We calculated volume per atom, minimum direct gap and density for 13 crystals of two elements. The method was revPBE. The program was ABINIT. The results are listed below. The mean atomic mass is derived from the formula, not from the calculations.

| crystal | volume per atom (Å³) | minimum direct gap (eV) | mean atomic mass (u) | density (g/cm³) |
|---|---|---|---|---|
| SiSn (zinc blende) | 28.51 | 0.219 | 73.4 | 4.3 |
| InP (wurtzite) | 27.14 | 0.448 | 72.9 | 4.5 |
| GaP (wurtzite) | 21.30 | 1.298 | 50.3 | 3.9 |
| GaP (zinc blende) | 21.29 | 1.499 | 50.3 | 3.9 |
| AlAs (zinc blende) | 23.82 | 1.733 | 51.0 | 3.6 |
| TiO2 (fluorite) | 9.52 | 1.828 | 26.6 | 4.6 |
| Y2O3 (P6/mmm) | 19.03 | 2.306 | 45.2 | 3.9 |
| TiO2 (Fd-3m) | 24.91 | 3.265 | 26.6 | 1.8 |
| Li2S (antifluorite) | 16.02 | 4.202 | 15.3 | 1.6 |
| SiC (zinc blende) | 10.58 | 4.552 | 20.0 | 3.1 |
| HfO2 (P4_2/nmc) | 11.47 | 4.781 | 70.2 | 10.2 |
| Li2O (antifluorite) | 8.53 | 5.101 | 10.0 | 1.9 |
| SiO2 (Fd-3m) | 17.34 | 5.606 | 20.0 | 1.9 |

The volume per atom ranges from 8.53 Å³ for Li2O to 28.51 Å³ for SiSn. A larger minimum direct gap tends to go with a smaller volume per atom.

SiO2 and TiO2 (fluorite) are one exception to this. The minimum direct gap of SiO2 is larger (5.606 eV against 1.828 eV). Its volume per atom is larger (17.34 Å³ against 9.52 Å³). The mean volume per atom is 23.24 Å³ for the 3 crystals that contain phosphorus. For the remaining crystals it is 16.97 Å³.